## Crystals that contain tellurium compared by densities of states near the Fermi level

The values in the following table, the densities of states near the Fermi level of 8 crystals that contain tellurium, were obtained from LDA calculations in FLEUR. All structures had been relaxed with rev-vdW-DF2 before the properties were calculated with a different method. The mean atomic mass listed here follows from the formula and is not an outcome of the calculations.

| crystal | mean atomic mass (u) | DOS within 0.2 eV of the Fermi level (states/eV per atom) |
|---|---|---|
| Ga4Te5Se (R-3m) | 100 | 0.42 |
| ScGaGe2Te5 (P3m1) | 100 | 0.39 |
| TiSnTe4 (P3m1) | 113 | 0.62 |
| ZrSnTe4 (P3m1) | 120 | 0.44 |
| HfSnTe4 (P3m1) | 135 | 0.40 |
| Pt2SnTe6 (P-3m1) | 142 | 0.48 |
| HfTe2 (CdI2 type) | 145 | 0.30 |
| ReTe2 (R3m) | 147 | 0.84 |

The density of states near the Fermi level does not follow the mean atomic mass in any clear way here. Of the crystals in the table, ReTe2 has the highest density of states near the Fermi level, at 0.84 states/eV per atom, while HfTe2 has the lowest, at 0.30 states/eV per atom. The series TiSnTe4 0.62 states/eV per atom, ZrSnTe4 0.44 states/eV per atom, HfSnTe4 0.40 states/eV per atom changes only one element, each time for the next one down the group, and the density of states near the Fermi level drops with every step.